# Table of lattice parameter a and density for crystals of the WC type

The lattice parameter a and density of 7 crystals of the WC type were calculated with LDA in VASP and are tabulated below.

| crystal | a (Å) | density (g/cm³) |
|---|---|---|
| AuPt | 2.77 | 20.657 |
| NbCo | 2.75 | 9.206 |
| NbN | 2.92 | 8.459 |
| NbAs | 3.38 | 8.181 |
| ZrTe | 3.72 | 7.914 |
| NbP | 3.29 | 6.622 |
| LaY | 3.55 | 6.043 |

The density broadly runs against the lattice parameter a: crystals whose lattice parameter a is larger mostly have a lower density. AuPt departs from this: its lattice parameter a is larger than that of NbCo (2.77 Å against 2.75 Å), yet its density is higher (20.657 g/cm³ against 9.206 g/cm³). Of the crystals listed, ZrTe has the largest lattice parameter a (3.72 Å) and NbCo the smallest lattice parameter a (2.75 Å).